Survey of crystals of space group I-4m2: densities

This table gives calculated densities for 13 crystals of space group I-4m2. The method is vdW-DF-C09, and the program is SIESTA. No calculation enters the mean atomic mass, which is fixed by the formula of each crystal.

| crystal | mean atomic mass (u) | density (g/cm³) |
|---|---|---|
| PbBiSbTe4 | 149.8 | 7.033 |
| GeBiSbTe4 | 130.5 | 6.659 |
| Cd3TeSe2 | 103.8 | 5.660 |
| GeBiSbSe4 | 102.8 | 6.269 |
| GeSb2Se4 | 90.3 | 5.685 |
| Zn3Te2Se | 88.4 | 5.625 |
| InAg2IN2 | 80.9 | 7.634 |
| Lu2VAsS8 | 61.0 | 4.369 |
| Al2CuPSe2 | 51.1 | 3.923 |
| TiSnS4 | 49.1 | 3.453 |
| NbMnO4 | 35.3 | 4.919 |
| InSi2SbO8 | 35.1 | 5.259 |
| VInSi2O8 | 29.2 | 4.729 |

Crystals with a higher mean atomic mass mostly have a higher density as well. Cd3TeSe2 and InAg2IN2 go against the tendency. With 103.8 u against 80.9 u, the mean atomic mass of Cd3TeSe2 is higher, while its density, 5.660 g/cm³, is lower than that of InAg2IN2, 7.634 g/cm³. Volume per atom: 30.452 Å³ for Cd3TeSe2, 17.601 Å³ for InAg2IN2. This explains why Cd3TeSe2 is less dense than InAg2IN2 even with the heavier atoms, because density is mass per atom divided by volume per atom. Lu2VAsS8 and InSi2SbO8 also break the trend. The mean atomic mass of Lu2VAsS8 is higher (61.0 u vs. 35.1 u), but its density is lower (4.369 g/cm³ vs. 5.259 g/cm³). Although Lu2VAsS8 has the heavier atoms, it is the less dense of the two. Its atoms take up more room, 23.196 Å³ against 11.071 Å³ for InSi2SbO8, and that is the reason. The density ranges from 3.453 g/cm³ for TiSnS4 to 7.634 g/cm³ for InAg2IN2.